**Values of net spin moment per atom and density of states near the Fermi level across crystals that contain germanium**

The table below lists the net spin moment per atom and density of states near the Fermi level of 7 crystals that contain germanium, all calculated with PBEsol in the unnamed code.

```
crystal     structure  net moment per atom (μB)  DOS within 0.2 eV of the Fermi level (states/eV per atom)
Mn3Ge           Pm-3n                       0.5                                                       1.50
FeCo3Ni3Ge       P4mm                       0.9                                                       0.93
ThCo2Ge2       P4/nmm                       0.0                                                       0.90
CoNiGe2        P4/mmm                       0.1                                                       0.71
NbNiGe2        P4/nmm                       0.1                                                       0.65
MnRu2Ge       Heusler                       0.8                                                       0.61
Co3RuSi3Ge         R3                       0.1                                                       0.61
```

Do not look for a trend between the density of states near the Fermi level and the net spin moment per atom here, because the table does not show one.